Mean nearest-neighbour distance, Fermi velocity and density of crystals that contain copper

We report here the mean nearest-neighbour distance, Fermi velocity and density of 10 crystals that contain copper, as calculated at the PBE level in VASP 6.6.1. The mean atomic mass given in the table is derived from the composition alone and is not a result of the calculations.

| crystal | structure | mean atomic mass (u) | mean nearest-neighbour distance (Å) | mean Fermi velocity (×10⁵ m/s) | density (g/cm³) |
|---|---|---|---|---|---|
| KCuF2 | P4/mmm | 35.16 | 2.48 | 1.56 | 3.68 |
| AlCo2Cu | P-6m2 | 52.10 | 2.49 | 2.03 | 7.27 |
| Cu2SeO | P-4m2 | 55.52 | 2.10 | 4.63 | 5.92 |
| CdCuS2 | R3m | 60.02 | 2.36 | 3.60 | 4.61 |
| Ni2Cu | I4/mmm | 60.31 | 2.47 | 2.21 | 8.93 |
| InCuPCl | P-6m2 | 61.20 | 2.61 | 4.39 | 4.23 |
| CuMo | R-3m | 79.75 | 2.68 | 5.70 | 9.31 |
| AlCu2Pt | Cmmm | 87.29 | 2.59 | 6.58 | 10.60 |
| TiTaCu2 | Pmm2 | 88.98 | 2.73 | 3.57 | 9.83 |
| InCu2Sb | P4/mmm | 90.92 | 2.94 | 9.50 | 8.01 |

Values of the mean nearest-neighbour distance range from 2.10 Å for Cu2SeO to 2.94 Å for InCu2Sb. The mean atomic mass and the mean nearest-neighbour distance broadly increase together across the table. The comparison of Cu2SeO with KCuF2 runs counter to this trend. Although Cu2SeO has the higher mean atomic mass of the two (55.52 u against 35.16 u), its mean nearest-neighbour distance is smaller (2.10 Å against 2.48 Å).